### Calculated band gap, density of states near the Fermi level and mean nearest-neighbour distance of films that contain calcium

For 9 films that contain calcium, the band gap, density of states near the Fermi level and mean nearest-neighbour distance were calculated with r2SCAN using VASP. The results are given in the table below.

| crystal | crystal structure | film | band gap (eV) | DOS within 0.2 eV of the Fermi level (states/eV per atom) | mean nearest-neighbour distance (Å) |
|---|---|---|---|---|---|
| CaSi2(11-20) | R-3m | 9.5 Å | 0.000 | 0.46 | 2.57 |
| CaAs(10-10) | P-62m | 11.3 Å | 0.000 | 0.24 | 2.80 |
| Ca2GeSn(010) | Amm2 | 7.0 Å | 0.000 | 0.52 | 2.88 |
| CaN2(100) | I4/mmm | 3.5 Å | 0.000 | 0.47 | 1.62 |
| CaAg(001) | Cmcm | 9.1 Å | 0.000 | 0.55 | 2.96 |
| Ca2N(11-20) | R-3m | 8.9 Å | 0.000 | 0.31 | 2.29 |
| CaPd2Ge2(100) | I4/mmm | 6.4 Å | 0.000 | 0.52 | 2.58 |
| Ca3Au(010) | Pnma | 9.7 Å | 0.000 | 0.82 | 3.01 |
| CaBi2(001) | Cmcm | 6.8 Å | 0.000 | 0.93 | 3.24 |

On the whole, the mean nearest-neighbour distance and the density of states near the Fermi level rose together: crystals whose mean nearest-neighbour distance was larger mostly also had a higher density of states near the Fermi level. For CaAs(10-10) and CaN2(100), the relation was reversed: CaAs(10-10) had the larger mean nearest-neighbour distance (2.80 Å, compared with 1.62 Å), yet its density of states near the Fermi level (0.24 states/eV per atom) was lower than that of CaN2(100) (0.47 states/eV per atom). Of the crystals in the table, CaBi2(001) had the largest mean nearest-neighbour distance (3.24 Å) and CaN2(100) the smallest mean nearest-neighbour distance (1.62 Å).